Table of ionisation energy, electron affinity and minimum direct gap for films with (110) faces

The ionisation energy, electron affinity and minimum direct gap of 10 films with (110) faces are given in the table. All of them were obtained from calculations with PBEsol+D3(BJ) in GPAW. Before these calculations, the structures were relaxed with PBEsol, which is a different method from the one used for the values here.

| crystal | crystal structure | film | ionisation energy (eV) | electron affinity (eV) | minimum direct gap (eV) |
|---|---|---|---|---|---|
| CaGeN2(110) | I-42d | 3.8 Å | 4.4 | 2.740 | 1.7 |
| MgS(110) | rock salt | 20.1 Å | 5.1 | 3.292 | 1.8 |
| BeTe(110) | – | 12 Å, Te at the surface | 5.4 | 2.087 | 3.4 |
| InAs(110) | zinc blende | 6.5 Å | 4.9 | 4.479 | 1.0 |
| SiO2(110) | C222_1 | 13.0 Å | 6.6 | 4.521 | 2.1 |
| Be3Te2S(110) | – | 12 Å, S at the surface | 5.0 | 2.788 | 2.2 |
| ZnS(110) | zinc blende | 17.0 Å | 6.0 | 3.785 | 2.3 |
| AlAgS2(110) | I-42d | 8.0 Å | 6.0 | 4.002 | 2.1 |
| Na4H3F(110) | P4/mmm | 9.5 Å | 4.3 | 0.834 | 3.5 |
| AlAs(110) | – | 14 Å, As at the surface | 5.4 | 4.614 | 1.3 |

The minimum direct gap and the electron affinity mostly move in opposite directions here, with a larger minimum direct gap usually meaning a smaller electron affinity. Compare ZnS(110) with CaGeN2(110): the minimum direct gap is 2.3 eV for ZnS(110) and 1.7 eV for CaGeN2(110), so ZnS(110) has the larger minimum direct gap. Even so, its electron affinity of 3.785 eV is larger than the 2.740 eV of CaGeN2(110). The minimum direct gap ranges from 1.0 eV for InAs(110) up to 3.5 eV for Na4H3F(110).